Using r2SCAN in GPAW, we calculated the densities of states near the Fermi level of 10 crystals of four elements, and the results are listed below. The column for mean atomic mass is taken from the formula of each crystal, not from the calculations.

```
crystal,mean atomic mass (u),DOS within 0.2 eV of the Fermi level (states/eV per atom)
CsZn4Bi2As (P4/mmm),110.91,0.14
Pd3Pt2RuSi3 (Pm),99.42,0.38
ZrHf4CN4 (Imm2),87.32,0.28
Cd2Sn2TeS3 (Pmmm),85.75,0.15
Hf2TiCN2 (Imm2),74.15,0.31
Sr2LaHfO6 (Fm-3m),58.86,0.69
HfTaGeO6 (Imm2),58.67,0.09
AlBSbAs (R3m),58.62,0.13
HfCo2NiSi4 (Pm),58.42,0.52
TiMo3CN3 (P3m1),48.72,0.31
```

For these crystals, mean atomic mass and density of states near the Fermi level do not follow each other in any clear way.